This table contains calculated Fermi velocity and density of states near the Fermi level for 6 crystals that contain aluminium. Method: WC. Program: Elk. Structures: relaxed with PBEsol prior to the calculations reported here.

```
crystal    structure  mean Fermi velocity (×10⁵ m/s)  DOS within 0.2 eV of the Fermi level (states/eV per atom)
MnAl2       fluorite                           4.245                                                      0.827
AlMo3          Fm-3m                           4.567                                                      0.817
Al3Co         P4/mmm                           5.819                                                      0.440
LiAlAuPb       F-43m                           9.086                                                      0.420
AlP          WC type                          11.407                                                      0.307
Al3Ag     Cu3Au type                          12.939                                                      0.342
```

MnAl2 has the lowest Fermi velocity in the table, at 4.245 ×10⁵ m/s. The highest Fermi velocity, 12.939 ×10⁵ m/s, is found for Al3Ag. The table shows a tendency for the Fermi velocity to be lower in crystals whose density of states near the Fermi level is higher. The tendency does not hold in every case. Compare Al3Ag and AlP: the former has the higher density of states near the Fermi level (0.342 states/eV per atom against 0.307 states/eV per atom), but its Fermi velocity is higher (12.939 ×10⁵ m/s against 11.407 ×10⁵ m/s).